Table of maximum shift of a host atom and outward shift of the neighbours for indium vacancies

The following table gives maximum shift of a host atom and outward shift of the neighbours for 12 indium vacancies. Each value is a calculated one. The method is r2SCAN, and the program is the unnamed code.

```
crystal     crystal structure                                                defect  max. shift of a host atom (Å)  mean outward shift of neighbours (Å)
ScInN2                   R-3m                          In vacancy, cell of 27 atoms                            0.1                                  0.13
GaIn5Sb2P4               C222            In vacancy (site 1 of 3), cell of 23 atoms                            0.6                                 -0.37
AlIn5As6                   Cm            In vacancy (site 2 of 5), cell of 35 atoms                            0.4                                 -0.29
In2Ni3S2                 R-3m            In vacancy (6-fold site), cell of 27 atoms                            0.1                                  0.13
Sc4In3N7                 C2/m            In vacancy (site 2 of 2), cell of 27 atoms                            0.2                                  0.12
In6SbAs5                   Pm            In vacancy (site 3 of 6), cell of 23 atoms                            0.3                                 -0.20
GaIn3N4                 P-43m                          In vacancy, cell of 31 atoms                            0.2                                  0.18
GaIn2Sb3                 P3m1            In vacancy (site 1 of 2), cell of 23 atoms                            0.4                                 -0.34
GaInAs2                  P3m1            In vacancy (site 1 of 3), cell of 47 atoms                            0.4                                 -0.25
In4Te3                   R-3m  In vacancy (next to 3 In and 3 Te), cell of 27 atoms                            0.2                                  0.07
Al2InSb3                   Cm            In vacancy (site 1 of 2), cell of 23 atoms                            0.3                                 -0.19
In                       R-3m                          In vacancy, cell of 26 atoms                            0.2                                 -0.08
```

The outward shift of the neighbours ranges from -0.37 Å for the In vacancy in GaIn5Sb2P4 to 0.18 Å for the In vacancy in GaIn3N4. There is an inverse trend between the maximum shift of a host atom and the outward shift of the neighbours. Crystals with a larger maximum shift of a host atom mostly show a smaller outward shift of the neighbours. An exception is the In vacancy in GaIn3N4. Its maximum shift of a host atom of 0.2 Å is larger than the 0.1 Å of the In vacancy in ScInN2. Its outward shift of the neighbours of 0.18 Å is larger than the 0.13 Å of the In vacancy in ScInN2. A mean outward shift of the neighbours of 0.14 Å holds for the 3 crystals that contain nitrogen. The other crystals have a mean outward shift of the neighbours of -0.17 Å.